Calculations with PBE in the unnamed code supplied the formation energy and net spin moment per atom shown here for 14 crystals that contain manganese. The mean atomic mass needs no calculation beyond the formula itself.

<table>
<tr><th>crystal</th><th>structure</th><th>formation energy (eV/atom)</th><th>net moment per atom (μB)</th><th>mean atomic mass (u)</th></tr>
<tr><td>MnFe5CoNi</td><td>P4/mmm</td><td>0.0510</td><td>2.0</td><td>56.47</td></tr>
<tr><td>MnCo2Ni</td><td>Pmm2</td><td>0.0506</td><td>1.4</td><td>57.87</td></tr>
<tr><td>MnFeCoNi2</td><td>Pm</td><td>0.0465</td><td>1.7</td><td>57.42</td></tr>
<tr><td>MnFeCo2Ni2Pt2</td><td>P4mm</td><td>-0.1123</td><td>1.4</td><td>92.02</td></tr>
<tr><td>CsMnAs2Te7</td><td>C2</td><td>-0.1480</td><td>0.3</td><td>111.90</td></tr>
<tr><td>MnNi2Pt</td><td>Pmm2</td><td>-0.2164</td><td>1.2</td><td>91.85</td></tr>
<tr><td>Mn3Co3SbAsP</td><td>P-6</td><td>-0.2582</td><td>1.1</td><td>63.25</td></tr>
<tr><td>MnZn2Te3</td><td>Imm2</td><td>-0.3492</td><td>0.0</td><td>94.75</td></tr>
<tr><td>Ti2MnCo</td><td>P4/mmm</td><td>-0.4050</td><td>0.0</td><td>52.40</td></tr>
<tr><td>MnAl2Co</td><td>P4/mmm</td><td>-0.4343</td><td>0.5</td><td>41.96</td></tr>
<tr><td>TaMnB4</td><td>Pmmm</td><td>-0.4433</td><td>0.0</td><td>46.52</td></tr>
<tr><td>Li2MnFeAs2O8</td><td>Pmc2_1</td><td>-1.4696</td><td>0.6</td><td>28.75</td></tr>
<tr><td>VMn2AlO6</td><td>R3</td><td>-2.0877</td><td>1.0</td><td>28.38</td></tr>
<tr><td>TiNbMn2O6</td><td>R3</td><td>-2.2095</td><td>0.1</td><td>34.66</td></tr>
</table>

Across the table, net spin moment per atom mostly increases along with formation energy, so a higher formation energy tends to mean a larger net spin moment per atom. For MnZn2Te3 (formation energy -0.3492 eV/atom, net spin moment per atom 0.0 μB) and VMn2AlO6 (formation energy -2.0877 eV/atom, net spin moment per atom 1.0 μB), the tendency fails: the higher formation energy belongs to MnZn2Te3, yet its net spin moment per atom is smaller.

Ti2MnCo is another exception: its formation energy is higher than that of Li2MnFeAs2O8 (-0.4050 eV/atom vs. -1.4696 eV/atom), yet its net spin moment per atom is smaller (0.0 μB vs. 0.6 μB). MnFe5CoNi has the highest formation energy in the table, at 0.0510 eV/atom, and TiNbMn2O6 the lowest, at -2.2095 eV/atom.